### Crystals that contain zirconium: bulk modulus and Young's modulus

For 9 crystals that contain zirconium, I ran MACE-MPA-0 calculations in MACE 0.3.16 and collected the bulk modulus and Young's modulus in the table below.

| crystal | bulk modulus (GPa) | Young's modulus (GPa) |
|---|---|---|
| Zr5NbN6 (P-3m1) | 258.1 | 304 |
| ZrHf2NbO8 (Cmmm) | 203.7 | 222 |
| ZrTa2N3 (I4/mmm) | 341.7 | 296 |
| Zr4SeC2S (P-3m1) | 160.6 | 246 |
| La2ZrHfO7 (Imma) | 167.5 | 217 |
| Ba4ZrHfTi2O12 (I4/mmm) | 159.2 | 240 |
| BaSc2ZrO6 (P2_1/c) | 98.1 | 103 |
| ZrHfNb2O8 (Cm) | 138.8 | 95 |
| SrZrO3 (cubic perovskite) | 156.6 | 222 |

There is a tendency for the bulk modulus to be higher where the Young's modulus is higher. Compare Zr4SeC2S with ZrHf2NbO8: at 246 GPa against 222 GPa, the Young's modulus of Zr4SeC2S is higher, while its bulk modulus of 160.6 GPa is lower than the 203.7 GPa of ZrHf2NbO8. The same happens with Ba4ZrHfTi2O12 and La2ZrHfO7. Although Ba4ZrHfTi2O12 has the higher Young's modulus, 240 GPa against 217 GPa, its bulk modulus of 159.2 GPa is lower than that of La2ZrHfO7, which is 167.5 GPa. Split the table into the 6 crystals that contain oxygen and the others: the mean bulk modulus is 154.0 GPa for the first group and 253.5 GPa for the second. These results do not establish that all the crystals can be made, and some of them have only been described on paper.